Calculations with PBEsol, performed in Quantum ESPRESSO 7.5, provide the surface energy, density of states near the Fermi level and mean nearest-neighbour distance of the 9 films that contain boron gathered in the following table.

```
crystal          crystal structure   film  surface energy (J/m²)  DOS within 0.2 eV of the Fermi level (states/eV per atom)  mean nearest-neighbour distance (Å)
Ni2B(101)                   I4/mcm  8.0 Å                  2.676                                                      0.615                                2.036
Fe2B(101)                   I4/mcm  6.4 Å                  3.137                                                      0.796                                2.049
ZrB12(001)                   Fm-3m  7.4 Å                  4.030                                                      0.223                                1.741
La3Ni2B2N3(100)             I4/mmm  5.6 Å                  1.731                                                      0.506                                1.941
ScVB2(010)                  P2_1/m  4.6 Å                  2.875                                                      0.626                                1.985
MgAlB4(100)                   Immm  6.1 Å                  2.716                                                      0.292                                1.898
YNi2B2C(100)                I4/mmm  7.0 Å                  2.450                                                      0.487                                1.822
MoB2(10-11)                 P6/mmm  8.2 Å                  1.368                                                      0.498                                1.897
Co2B(101)                   I4/mcm  7.9 Å                  3.138                                                      1.204                                2.050
```

- The density of states near the Fermi level ranges from 0.223 states/eV per atom for ZrB12(001) to 1.204 states/eV per atom for Co2B(101).
- On the whole, the mean nearest-neighbour distance is larger where the density of states near the Fermi level is higher, although the trend is not strict.
- An example of an exception is provided by ScVB2(010) and Ni2B(101). The density of states near the Fermi level is higher for ScVB2(010) (0.626 states/eV per atom) than for Ni2B(101) (0.615 states/eV per atom), but the mean nearest-neighbour distance is smaller for ScVB2(010), at 1.985 Å against 2.036 Å.